The workflow computed formation energy, lattice parameter a and minimum direct gap for 7 crystals of space group P3m1 that contain iodine. It used PBE+D3(BJ) as the method and VASP 6.6.1 as the program. The results are collected in the following table.

| crystal | formation energy (eV/atom) | a (Å) | minimum direct gap (eV) |
|---|---|---|---|
| TiPI | -0.72 | 3.64 | 0.72 |
| ZrPI | -0.95 | 3.82 | 1.66 |
| Be2SbI | 0.11 | 4.04 | 0.25 |
| CdIBr | -0.95 | 4.14 | 2.18 |
| CdI2 | -0.86 | 4.24 | 2.38 |
| LiAuIBr | -0.76 | 4.29 | 0.71 |
| Ca2I3Br | -2.03 | 4.39 | 4.20 |

The largest minimum direct gap in the table is that of Ca2I3Br, 4.20 eV. The smallest is that of Be2SbI, 0.25 eV. The data show an inverse tendency. A higher formation energy generally comes with a smaller minimum direct gap. The tendency does not hold for every pair. For CdI2, the formation energy is higher than for ZrPI (-0.86 eV/atom and -0.95 eV/atom), but the minimum direct gap is larger (2.38 eV and 1.66 eV).